Here 9 films with (11-20) faces are listed with surface energy and electron affinity. These values were calculated in VASP with r2SCAN.

```
crystal           crystal structure    film  surface energy (J/m²)  electron affinity (eV)
Zn2CdSe3(11-20)                P3m1   4.1 Å                    0.3                     3.4
In2SbP(11-20)                  P3m1   4.4 Å                    0.4                     3.6
K2PtC2(11-20)                 P-3m1  10.4 Å                    0.4                     1.5
MgCdS2(11-20)                  P3m1   8.2 Å                    0.5                     3.6
BaNa2S2(11-20)                P-3m1   9.1 Å                    0.6                     1.5
GaAlAs2(11-20)                  R3m  10.1 Å                    0.8                     4.3
Al2GaAs3(11-20)                P3m1   6.0 Å                    0.9                     4.9
B5Sb2AsP2(11-20)                R3m   6.9 Å                    1.2                     4.7
ScInO3(11-20)                   R3c  10.8 Å                    1.6                     4.3
```

The mean electron affinity is 4.6 eV for crystals that contain arsenic. There are 3 of them. The remaining crystals average 3.0 eV. The table shows a tendency. As the surface energy grows, the electron affinity mostly grows as well. One exception is BaNa2S2(11-20). Its surface energy of 0.6 J/m² exceeds the 0.4 J/m² of In2SbP(11-20). Its electron affinity, 1.5 eV, is nevertheless smaller than the 3.6 eV of In2SbP(11-20). Another departure from the tendency involves ScInO3(11-20) and Al2GaAs3(11-20). Of the two, ScInO3(11-20) has the higher surface energy (1.6 J/m² versus 0.9 J/m²). Its electron affinity is smaller, however, with 4.3 eV versus 4.9 eV for Al2GaAs3(11-20).